## Bulk modulus, transverse speed of sound and longitudinal speed of sound of crystals of space group I4_1/amd that contain oxygen

This table holds bulk modulus, transverse speed of sound and longitudinal speed of sound for 8 crystals of space group I4_1/amd that contain oxygen, all calculated in the unnamed code at the PBEsol level.

| crystal | bulk modulus (GPa) | transverse speed of sound (km/s) | longitudinal speed of sound (km/s) |
|---|---|---|---|
| TaBO4 | 291.0 | 4.536 | 7.98 |
| TaAlO4 | 257.1 | 3.720 | 7.39 |
| ZrGeO4 | 205.1 | 3.964 | 7.69 |
| ZnCr2O4 | 195.6 | 3.432 | 7.16 |
| MgCr2O4 | 180.1 | 3.664 | 7.62 |
| ThSiO4 | 175.8 | 2.983 | 6.17 |
| CaCr2O4 | 121.6 | 3.123 | 6.30 |
| ZnAu2O4 | 79.4 | 1.731 | 3.61 |

The highest bulk modulus in the table belongs to TaBO4 (291.0 GPa), the lowest to ZnAu2O4 (79.4 GPa). Crystals with a higher transverse speed of sound mostly have a higher bulk modulus as well. ZrGeO4 and TaAlO4 go against this tendency. ZrGeO4 has the higher transverse speed of sound (3.964 km/s against 3.720 km/s), yet its bulk modulus is lower: 205.1 GPa against 257.1 GPa.